# Films that contain rubidium: calculated electron affinity, band gap and ionisation energy

The following table gives the electron affinity, band gap and ionisation energy of 7 films that contain rubidium, as calculated with LDA in VASP 6.6.1. These calculations were performed on structures relaxed in advance with r2SCAN.

| crystal | crystal structure | film | electron affinity (eV) | band gap (eV) | ionisation energy (eV) |
|---|---|---|---|---|---|
| Rb2PdCl6(111) | Fm-3m | 22.8 Å | 5.68 | 1.166 | 6.845 |
| Rb2SnBr6(111) | Fm-3m | 18.4 Å | 5.23 | 1.251 | 6.486 |
| Rb2TeCl6(111) | Fm-3m | 18.3 Å | 3.85 | 2.495 | 6.343 |
| RbK2Cl3(010) | Immm | 9.5 Å | 1.66 | 4.676 | 6.337 |
| RbCl(001) | rock salt | 10.0 Å | 1.69 | 4.544 | 6.232 |
| RbInTe2(101) | I4/mcm | 11.3 Å | 3.58 | 1.315 | 4.892 |
| Rb2PdC2(11-20) | P-3m1 | 10.7 Å | 1.49 | 1.155 | 2.647 |

Among these crystals, Rb2PdC2(11-20) had the smallest band gap (1.155 eV) and RbK2Cl3(010) the largest (4.676 eV). For these crystals, the electron affinity was not a useful guide to the band gap, as the two showed no clear relation. Separating the 4 crystals that contain chlorine from the others gave a mean band gap of 3.220 eV for the former and 1.240 eV for the latter.